We calculated mean nearest-neighbour distance and surface energy for 11 films that contain arsenic with PET-MAD-S 1.6+D3(BJ). UPET was used for all runs. The results are listed below.

| crystal | crystal structure | film | mean nearest-neighbour distance (Å) | surface energy (J/m²) |
|---|---|---|---|---|
| NbAs(110) | I4_1md | 8.5 Å | 2.57 | 2.4 |
| In2AsP(11-20) | R3m | 6.3 Å | 2.55 | 0.8 |
| AlInAs2(11-20) | R3m | 8.4 Å | 2.48 | 0.8 |
| AlGa4As5(11-20) | R3m | 8.0 Å | 2.43 | 0.9 |
| Al5SbAs3P(010) | Imm2 | 4.1 Å | 2.39 | 0.8 |
| Al5As3P2(100) | I-4m2 | 4.0 Å | 2.34 | 0.8 |
| Ga2AsP(110) | Pmc2_1 | 3.4 Å | 2.32 | 0.7 |
| Al4GaAsP4(11-20) | R3m | 3.9 Å | 2.30 | 0.9 |
| AlBSbAs(11-20) | R3m | 7.8 Å | 2.19 | 1.0 |
| Al2In2AsN3(010) | Cm | 5.3 Å | 1.98 | 1.2 |
| KAsF6(11-20) | R-3 | 3.7 Å | 1.86 | 0.2 |

The mean nearest-neighbour distance ranges from 1.86 Å for KAsF6(11-20) to 2.57 Å for NbAs(110). We find no clear trend of the mean nearest-neighbour distance with the surface energy in this set.